For 10 crystals that contain cobalt, the volume per atom, maximum atomic spin moment and formation energy were calculated with PBE in VASP, and the table gathers the results. The mean atomic mass is not a calculated result. It follows directly from the chemical formula.

| crystal | structure | volume per atom (Å³) | mean atomic mass (u) | max. spin moment of an atom (μB) | formation energy (eV/atom) |
|---|---|---|---|---|---|
| Co2Ni9Pt | P-3m1 | 11.36 | 70 | 1.83 | −0.009 |
| Mn2CoGeB | I4/mcm | 11.21 | 50 | 1.39 | −0.064 |
| Nb2CoB2 | P4/mnc | 11.41 | 53 | 1.18 | −0.584 |
| TiTa2Co3 | P-3 | 13.89 | 98 | 0.84 | −0.228 |
| V3Co4NiSi4 | Pm | 11.92 | 47 | 0.76 | −0.521 |
| LuCoSn | Pnma | 19.18 | 118 | 0.00 | −0.475 |
| Co3AuSb8 | R-3 | 21.61 | 112 | 0.00 | −0.106 |
| Zr4CoP | P4/mcc | 18.57 | 76 | 0.00 | −0.639 |
| Nb8ZnCo3 | C222 | 16.06 | 82 | 0.00 | −0.088 |
| V4Co4Si7 | I4/mmm | 12.09 | 42 | 0.00 | −0.557 |

- As a rule, though not without exceptions, the maximum atomic spin moment is smaller where the volume per atom is larger.
- Co2Ni9Pt and Mn2CoGeB do not fit the pattern. The volume per atom of Co2Ni9Pt, 11.36 Å³, is larger than that of Mn2CoGeB, 11.21 Å³, but its maximum atomic spin moment is larger: 1.83 μB versus 1.39 μB.
- A close match in volume per atom does not guarantee one in maximum atomic spin moment. V3Co4NiSi4 (11.92 Å³) and V4Co4Si7 (12.09 Å³) show this, with maximum atomic spin moments of 0.76 μB and 0.00 μB.